The table below covers 12 crystals of three elements. Its columns give the density and volume per atom. None of these values was measured. They come from PET-OMat-S calculations in UPET 0.3.1. The mean atomic mass is listed for comparison. It is worked out from the formula alone.

\begin{tabular}{lrrr}
\hline
crystal & density (g/cm³) & volume per atom (Å³) & mean atomic mass (u) \\
\hline
ZrRuBi (P-62m) & 10.853 & 20.5 & 133.8 \\
Ta4GaSe8 (F-43m) & 8.155 & 22.3 & 109.6 \\
ZrHf3N2 (Cc) & 11.568 & 15.7 & 109.1 \\
Cu3SbTe4 (Fmm2) & 5.979 & 28.6 & 102.8 \\
Si2GeSn (Fmm2) & 3.938 & 26.1 & 61.9 \\
HfSnO4 (I4\_1/amd) & 7.552 & 13.2 & 60.2 \\
VPbO4 (Cmmm) & 7.202 & 12.4 & 53.7 \\
TiMoN (Imma) & 7.193 & 12.1 & 52.6 \\
Sr3Ru2O7 (I4/mmm) & 5.947 & 13.4 & 48.1 \\
Ga2CO (P3m1) & 5.443 & 12.8 & 41.9 \\
Ti4MoC5 (R-3m) & 5.653 & 10.2 & 34.7 \\
Mn2ZnO4 (Imma) & 5.002 & 11.3 & 34.2 \\
\hline
\end{tabular}

Of all crystals here, ZrHf3N2 has the highest density: 11.568 g/cm³. Si2GeSn has the lowest density: 3.938 g/cm³. Crystals with a higher mean atomic mass tend to have a higher density as well.

Compare Si2GeSn with Sr3Ru2O7. The mean atomic mass is 61.9 u for Si2GeSn and 48.1 u for Sr3Ru2O7. By the tendency, you would expect the opposite of what we find: the density of Si2GeSn is lower, 3.938 g/cm³ against 5.947 g/cm³. The less dense crystal here is Si2GeSn, even though its atoms weigh more. They simply take up more room, with 26.1 Å³ per atom instead of the 13.4 Å³ found in Sr3Ru2O7. Density is mass over volume, and the volume wins in this case. Ta4GaSe8 and ZrHf3N2 have nearly the same mean atomic mass, 109.6 u and 109.1 u. Their density differs clearly: 8.155 g/cm³ against 11.568 g/cm³.